The minimum direct gaps of 8 crystals of four elements were determined by PBE0 calculations in PySCF and are presented below. Structural relaxation preceded the present calculations and was carried out with rev-vdW-DF2. The mean atomic mass listed in the table is derived from the composition rather than from the calculations.

| crystal | minimum direct gap (eV) | mean atomic mass (u) |
|---|---|---|
| WMoTeSe3 (P3m1) | 1.85 | 107.4 |
| ZnCdSeS (P-6m2) | 1.62 | 72.2 |
| ZnGeSeS (P-6m2) | 1.74 | 62.3 |
| GaB3P2N2 (P3m1) | 1.82 | 24.0 |
| GeSnTeSe (Pmn2_1) | 1.52 | 99.5 |
| ZnPbSeS (P-6m2) | 2.03 | 95.9 |
| ZnSnSeS (P-6m2) | 2.26 | 73.8 |
| GePbSeS (Pm) | 1.85 | 97.7 |

The minimum direct gap ranges from 1.52 eV for GeSnTeSe to 2.26 eV for ZnSnSeS. A comparison of the mean atomic mass with the minimum direct gap yields no discernible pattern across this set. With mean atomic mass values of 99.5 u and 97.7 u, GeSnTeSe and GePbSeS are nearly matched, yet their minimum direct gap is 1.52 eV and 1.85 eV, respectively.